Here are the calculated density, elastic constant C11 and elastic constant C12 of 13 crystals that contain antimony. Method: SevenNet-0, run in SevenNet 0.13.0.

```
crystal     structure  density (g/cm³)  C11 (GPa)  C12 (GPa)
Ta3Sb           Pm-3n             14.8      327.4     164.61
Gd2GaAu2Sb      P-6m2             10.7      148.2     107.29
AuSb2        fluorite              9.0       85.1      67.57
ThSbSe         P4/nmm              8.9       98.5      79.04
CrPdSb2         P-3m1              8.0      107.4      93.47
RhSb3            Im-3              7.5      127.5      67.74
Mn2NiCuSb2      P-4m2              7.2      119.6      71.55
GaIn2Sb3         P3m1              5.4       53.9      28.41
ZnAgSbO4          I-4              5.0       64.4      45.26
ZnSiSb2          P3m1              4.9       60.7      45.69
KNaSb2O6           R3              4.3      157.8      67.07
AlGa2SbP2        P3m1              4.2       98.8      47.35
Al4SbAs2P        P3m1              3.5      102.9      48.21
```

Crystals with a higher density mostly have a higher elastic constant C12 as well. GaIn2Sb3 is an exception. Its density is higher than that of Al4SbAs2P (5.4 g/cm³ against 3.5 g/cm³), but its elastic constant C12 is lower (28.41 GPa against 48.21 GPa).